**Sheets that contain sulfur: net spin moment per atom and mean nearest-neighbour distance**

Below are the net spin moment per atom and mean nearest-neighbour distance for 13 sheets that contain sulfur. I computed every value with PBEsol in the unnamed plane-wave code.

```
crystal,net moment per atom (μB),mean nearest-neighbour distance (Å)
VCr2Te4SeS,0.50,2.4719
ReW2MoSe4S4,0.06,2.4262
VW2Se3S3,0.06,2.4043
ZrVS4,0.16,2.4032
HfTiVS6,0.10,2.3892
GaNiS2Br2,0.01,2.3515
V2ReMoSeS7,0.08,2.3457
Ga2Ni2S4Br3Cl,0.01,2.3363
CrNiS2Br2,0.46,2.3335
VS2,0.22,2.3317
GaNiS2BrCl,0.01,2.3210
CrCoS2Br2,0.49,2.3205
GaNiS2Cl2,0.01,2.2940
```

Sorting by the net spin moment per atom does not bring the mean nearest-neighbour distance into any recognisable order.